Calculated density, bulk modulus and elastic constant C13 of crystals that contain magnesium

Using PET-OMAD-S in UPET 0.3.1, we obtained the density, bulk modulus and elastic constant C13 of 8 crystals that contain magnesium. The table shows them.

| crystal | structure | density (g/cm³) | bulk modulus (GPa) | C13 (GPa) |
|---|---|---|---|---|
| Mg6HgTe7 | R3m | 4.39 | 40.14 | 31 |
| Mg2CdSbCl3 | P4/mmm | 3.82 | 48.88 | 31 |
| MgZnTe2 | P-4m2 | 4.68 | 41.11 | 35 |
| CsMgBi | P4/nmm | 5.44 | 16.07 | 10 |
| Mg4PCl5 | P-62m | 2.10 | 35.77 | 14 |
| MgZn3HgS5 | R3m | 4.60 | 66.40 | 44 |
| Mg3CdSeS3 | R3m | 3.13 | 53.92 | 39 |
| Mg2CdS3 | I-4m2 | 3.06 | 57.45 | 51 |

The highest elastic constant C13 in the table belongs to Mg2CdS3 (51 GPa). The lowest elastic constant C13 belongs to CsMgBi (10 GPa). The bulk modulus largely follows the elastic constant C13. Crystals with a higher elastic constant C13 mostly show a higher bulk modulus. An exception is MgZnTe2. Its elastic constant C13 of 35 GPa is higher than the 31 GPa of Mg2CdSbCl3. Its bulk modulus of 41.11 GPa is lower than the 48.88 GPa of Mg2CdSbCl3. The 3 crystals that contain sulfur have a mean elastic constant C13 of 45 GPa. The others have a mean of 24 GPa.